### Calculated volume per atom and net spin moment per atom for crystals of three elements

Below you find the volume per atom and net spin moment per atom of 6 crystals of three elements. None of these values were measured. They were calculated with PBE in VASP. The column with the mean atomic mass needs no calculation. You can get it from the formula alone.

| crystal | structure | volume per atom (Å³) | net moment per atom (μB) | mean atomic mass (u) |
|---|---|---|---|---|
| MnFeO2 | I4_1/amd | 10.4 | 2.15 | 36 |
| ZrV2Cu9 | R-3m | 13.6 | 0.49 | 64 |
| Zr3Ga2Co6 | Im-3m | 14.3 | 0.00 | 70 |
| LaGaCo5 | P6_3/mmc | 14.3 | 0.86 | 72 |
| Y3Ni2Si3 | Cmcm | 18.2 | 0.00 | 59 |
| LaMn2Rh | Ama2 | 18.5 | 0.00 | 88 |

Now compare the volume per atom with the net spin moment per atom. Crystals with a larger volume per atom mostly have a smaller net spin moment per atom. This is a tendency, not a strict rule. Be careful with this trend. For LaGaCo5, the volume per atom is 14.3 Å³ and the net spin moment per atom is 0.86 μB. For ZrV2Cu9, the volume per atom is 13.6 Å³ and the net spin moment per atom is 0.49 μB. Here the larger volume per atom comes with a net spin moment per atom that is larger.